### Density and volume per atom of crystals that contain gold

Each row of the table is one of 13 crystals that contain gold. The columns give the density and volume per atom from PBEsol calculations. GPAW was used for all of them.

```json
[
  {"crystal": "Na2AlAuCl6", "structure": "P4/mmm", "density (g/cm³)": 3.176, "volume per atom (Å³)": 25.236},
  {"crystal": "K4AgAuSbAs", "structure": "Cm", "density (g/cm³)": 4.438, "volume per atom (Å³)": 30.769},
  {"crystal": "CsAuCl3", "structure": "I4/mmm", "density (g/cm³)": 5.011, "volume per atom (Å³)": 28.914},
  {"crystal": "Na2CuAuO4", "structure": "Amm2", "density (g/cm³)": 5.422, "volume per atom (Å³)": 14.182},
  {"crystal": "RbAuO2", "structure": "Cmcm", "density (g/cm³)": 6.023, "volume per atom (Å³)": 21.671},
  {"crystal": "CuAuBi2S4", "structure": "Pm", "density (g/cm³)": 7.507, "volume per atom (Å³)": 22.306},
  {"crystal": "AlAuTeSe", "structure": "P4mm", "density (g/cm³)": 8.227, "volume per atom (Å³)": 21.724},
  {"crystal": "Cu5AuSn6", "structure": "P-3m1", "density (g/cm³)": 8.947, "volume per atom (Å³)": 18.976},
  {"crystal": "Zn4Ag2AuPt", "structure": "Pmmm", "density (g/cm³)": 12.076, "volume per atom (Å³)": 14.941},
  {"crystal": "BeAu", "structure": "P2_13", "density (g/cm³)": 13.363, "volume per atom (Å³)": 12.798},
  {"crystal": "AgAu2Sn", "structure": "Pmm2", "density (g/cm³)": 13.964, "volume per atom (Å³)": 18.448},
  {"crystal": "CuAu", "structure": "CsCl type", "density (g/cm³)": 15.034, "volume per atom (Å³)": 14.387},
  {"crystal": "InAu4Pd2Bi", "structure": "P4/mmm", "density (g/cm³)": 15.230, "volume per atom (Å³)": 18.051}
]
```

The range of the volume per atom runs from 12.798 Å³ for BeAu to 30.769 Å³ for K4AgAuSbAs. A larger volume per atom usually means a lower density in this table. The link is a tendency, not an exact one. An exception appears with Cu5AuSn6 and Na2CuAuO4. Of the two, Cu5AuSn6 has the larger volume per atom: 18.976 Å³ versus 14.182 Å³. Its density, however, is higher: 8.947 g/cm³ versus 5.422 g/cm³. Cu5AuSn6 has the larger volume per atom. Yet Cu5AuSn6 is the denser of the two. The reason is atomic mass. Its mean atomic mass is 102.2 u, against 46.3 u for Na2CuAuO4. Density is mean atomic mass over volume per atom, so the heavier atoms decide. For Na2CuAuO4 and CuAu, the volume per atom nearly matches, at 14.182 Å³ and 14.387 Å³. The density clearly does not, at 5.422 g/cm³ and 15.034 g/cm³.